# Crystals of space group P2 that contain oxygen: band gap and formation energy

The table lists band gap and formation energy for 8 crystals of space group P2 that contain oxygen, calculated with r2SCAN in GPAW. Mean atomic mass comes from the formula, not from the calculations.

| crystal | band gap (eV) | formation energy (eV/atom) | mean atomic mass (u) |
|---|---|---|---|
| Hf2N2O | 2.452 | -2.37 | 80 |
| ZrHf2SiO8 | 4.236 | -3.40 | 50 |
| ZrHfSiGeO8 | 4.754 | -3.07 | 42 |
| TaNbAl2O8 | 3.794 | -3.13 | 38 |
| ZrHfSi2O8 | 4.262 | -3.08 | 38 |
| HfTiSi2O8 | 3.022 | -3.02 | 34 |
| NbSiGeO6 | 0.000 | -2.27 | 32 |
| NbSiO4 | 0.000 | -2.61 | 31 |

By and large, the crystals with the higher formation energy are those with the smaller band gap. ZrHfSiGeO8 and ZrHf2SiO8 break the pattern. The formation energy of ZrHfSiGeO8 is higher (-3.07 eV/atom against -3.40 eV/atom), but its band gap is larger (4.754 eV against 4.236 eV). Calculations of this kind leave open whether all these crystals can be made. Some of them exist only on paper.